## Density of states near the Fermi level and Fermi velocity for crystals of space group Pmm2

Below you will find 6 crystals of space group Pmm2. Their density of states near the Fermi level and Fermi velocity were computed with WC in FLEUR MaX-R8.1. The geometries come from an earlier relaxation with LDA. The mean atomic mass in the table is not a calculated result. It follows directly from the formula.

```
crystal  DOS within 0.2 eV of the Fermi level (states/eV per atom)  mean atomic mass (u)  mean Fermi velocity (×10⁵ m/s)
Lu2ScNb                                                       1.15                 122.0                            2.36
La2ScNb                                                       1.31                 103.9                            2.54
AlWN2                                                         0.23                  59.7                            5.38
WMoN2                                                         0.50                  77.0                            5.69
Y2ScNb                                                        1.18                  78.9                            2.38
RuWN2                                                         0.53                  78.2                            3.14
```

- If you compare pairs of crystals, the one with the higher mean atomic mass mostly also has the higher density of states near the Fermi level.
- An example that breaks the pattern: Lu2ScNb (mean atomic mass 122.0 u, density of states near the Fermi level 1.15 states/eV per atom) and La2ScNb (mean atomic mass 103.9 u, density of states near the Fermi level 1.31 states/eV per atom). Although the mean atomic mass of Lu2ScNb is higher, its density of states near the Fermi level is lower.
- The highest density of states near the Fermi level in the table belongs to La2ScNb (1.31 states/eV per atom). The lowest density of states near the Fermi level belongs to AlWN2 (0.23 states/eV per atom).